Calculated values of the work function and mean nearest-neighbour distance are reported here for 11 films with (0001) faces. All calculations were carried out in Quantum ESPRESSO 7.5 at the PBEsol level.

```
crystal	crystal structure	film	work function (eV)	mean nearest-neighbour distance (Å)
Mg(0001)	hcp	10.3 Å	3.80	3.179
Nb3Te4(0001)	P6_3/m	7.2 Å	4.41	2.700
Sc2S2O(0001)	–	7 Å, S at the surface	5.66	2.316
AlAg2(0001)	–	7 Å, Ag at the surface	4.77	2.800
LaAl3(0001)	–	9 Å, Al at the surface	3.28	2.850
Hf(0001)	hcp	15.0 Å	4.42	3.002
PtRu2(0001)	–	13 Å, Pt at the surface	5.57	2.622
Co(0001)	P6_3/mmc	6.0 Å	5.15	2.416
Rh3Si2(0001)	–	10 Å, Rh at the surface	4.64	2.393
KMo3Te3(0001)	P6_3/m	6.8 Å	4.19	2.775
TaGe2(0001)	P6_222	6.7 Å	4.38	2.643
```

A tendency is seen for the work function to fall as the mean nearest-neighbour distance rises: a larger mean nearest-neighbour distance mostly goes with a smaller work function. One exception is given by AlAg2(0001), whose mean nearest-neighbour distance (2.800 Å) is larger than that of TaGe2(0001) (2.643 Å) while its work function (4.77 eV) is larger than that of TaGe2(0001) (4.38 eV). Hf(0001) and KMo3Te3(0001) also depart from the tendency. Although a larger mean nearest-neighbour distance is obtained for Hf(0001) (3.002 Å, compared with 2.775 Å for KMo3Te3(0001)), its work function of 4.42 eV is larger than the 4.19 eV found for KMo3Te3(0001).